Table of maximum shift of a host atom, defect formation energy and outward shift of the neighbours for tellurium vacancies

The table lists the maximum shift of a host atom, defect formation energy and outward shift of the neighbours of 9 tellurium vacancies. All values were calculated with PET-OMat-S in UPET 0.3.1.

```
crystal    crystal structure                                                       defect  max. shift of a host atom (Å)  defect formation energy (eV)  mean outward shift of neighbours (Å)
ZnBeTeSe                Pmm2                                 Te vacancy, cell of 31 atoms                            0.8                          2.61                                  −0.1
Zn2CdTe2S                 Cm         Te vacancy (next to 1 Cd and 3 Zn), cell of 35 atoms                            1.5                          2.60                                  −0.2
LaSbTe                P4/nmm                                 Te vacancy, cell of 23 atoms                            0.1                          2.26                                   0.1
Cu3TeS3Cl                R3m                                 Te vacancy, cell of 31 atoms                            0.5                          1.70                                  −0.2
AgInTe2                I-42d                                 Te vacancy, cell of 31 atoms                            0.7                          1.69                                   0.0
HgZnTe2                P-4m2                                 Te vacancy, cell of 31 atoms                            0.9                          1.60                                  −0.1
Ge4SnTe4S                R3m                   Te vacancy (site 1 of 4), cell of 29 atoms                            1.7                          1.53                                   0.2
BiSbTe3                    –  Te vacancy (next to 2 Bi and 1 Sb), sheet, cell of 19 atoms                            0.2                          1.34                                  −0.1
In4Te5S                   Cm                   Te vacancy (site 3 of 3), cell of 29 atoms                            0.6                          0.81                                  −0.4
```

The maximum shift of a host atom ranges from 0.1 Å for the Te vacancy in LaSbTe to 1.7 Å for the Te vacancy in Ge4SnTe4S. Sorting the crystals by maximum shift of a host atom does not put them in any clear order of defect formation energy. Split the table into the 4 crystals that contain sulfur and the others. The mean maximum shift of a host atom is 1.1 Å in the first group. It is 0.5 Å in the second. Each defect is neutral. Its energy counts exchanged atoms against the pure elements.